Net spin moments per atom across a set of crystals of space group R-3m that contain oxygen

We calculated the net spin moments per atom of 10 crystals of space group R-3m that contain oxygen with PBE, using CP2K 2026.2. The results are shown in the table below. The atomic positions and cell shapes come from an earlier relaxation with PBEsol. The mean atomic mass is not a result of the calculations. It follows directly from the chemical formula.

| crystal | mean atomic mass (u) | net moment per atom (μB) |
|---|---|---|
| Mg3Cu2O5 | 28 | 0.20 |
| MgNiO2 | 29 | 0.50 |
| CaMn4O8 | 30 | 0.77 |
| Li3Ni3AgO8 | 29 | 0.12 |
| LiNiO2 | 24 | 0.25 |
| Ba3Mn2O8 | 50 | 0.31 |
| Li2Cr3TeO8 | 30 | 0.57 |
| TiOF | 28 | 0.33 |
| LiMn4O8 | 27 | 0.85 |
| BaMnO3 | 48 | 0.60 |

Of all the crystals in the table, LiMn4O8 has the largest net spin moment per atom, at 0.85 μB, and Li3Ni3AgO8 has the smallest net spin moment per atom, at 0.12 μB. If we compare the net spin moment per atom with the mean atomic mass, no clear pattern appears. Knowing one of them here does not tell us much about the other. We can split the table into two groups. The 4 crystals that contain manganese have an average net spin moment per atom of 0.63 μB, and the other crystals average 0.33 μB.